**Results for aluminium-doped crystals that contain germanium: maximum gap near the Fermi level, distance to the site's neighbours and change in volume per atom**

I calculated the maximum gap near the Fermi level, distance to the site's neighbours and change in volume per atom of 15 aluminium-doped crystals that contain germanium with PBEsol, using GPAW, and the values are collected below.

| crystal | crystal structure | defect | max. gap near the Fermi level (eV) | mean distance to neighbours (Å) | change in volume (%) |
|---|---|---|---|---|---|
| Li2GePbS4 | I-42m | Al-doped, cell of 32 atoms | 2.072 | 2.25 | −0.3 |
| Si5Ge | I-4m2 | Al-doped, cell of 30 atoms | 0.402 | 2.44 | 0.9 |
| ZrHfGe2O8 | I-4m2 | Al-doped, cell of 36 atoms | 4.009 | 1.76 | −0.1 |
| Si3GeO8 | C2 | Al-doped, cell of 24 atoms | 4.365 | 1.75 | 3.8 |
| GeC | P3m1 | Al-doped, cell of 30 atoms | 1.711 | 2.00 | 0.2 |
| GeSnO4 | P-42_1m | Al-doped, cell of 24 atoms | 1.545 | 1.94 | −3.0 |
| SiGe3O8 | C2/m | Al-doped, cell of 36 atoms | 2.379 | 1.90 | −0.2 |
| Si7Ge6C | R3 | Al-doped, cell of 28 atoms | 0.357 | 2.44 | 0.6 |
| Si3Ge | C2/m | Al-doped, cell of 32 atoms | 0.348 | 2.44 | 0.4 |
| Si3Ge2 | C2/m | Al-doped, cell of 30 atoms | 0.254 | 2.44 | 0.7 |
| SiGe | Cm | Al-doped, cell of 32 atoms | 0.389 | 2.45 | 0.7 |
| Si9Ge7 | Pm | Al-doped, cell of 32 atoms | 0.245 | 2.45 | 0.8 |
| Ge3N4 | Fd-3m | Al-doped, cell of 28 atoms | 2.070 | 1.91 | 0.2 |
| SiGe2 | C2/m | Al-doped, +0.5% biaxial strain in the (001) plane, cell of 36 atoms | 0.362 | 2.45 | 0.1 |
| MgGeP2 | I-42d | Al-doped, cell of 32 atoms | 1.307 | 2.35 | 0.1 |

In general, where the maximum gap near the Fermi level is larger, the distance to the site's neighbours tends to be smaller. An exception to this tendency: Al-doped SiGe has a maximum gap near the Fermi level of 0.389 eV, above the 0.254 eV of Al-doped Si3Ge2, but its distance to the site's neighbours (2.45 Å) is larger than that of Al-doped Si3Ge2 (2.44 Å). I also see the tendency broken for Al-doped Li2GePbS4 against Al-doped GeSnO4. With 2.072 eV, Al-doped Li2GePbS4 has a larger maximum gap near the Fermi level than Al-doped GeSnO4 (1.545 eV), while its distance to the site's neighbours (2.25 Å) is larger than that of Al-doped GeSnO4 (1.94 Å). The mean distance to the site's neighbours is 1.84 Å for the 4 crystals that contain oxygen and 2.33 Å for the remaining ones.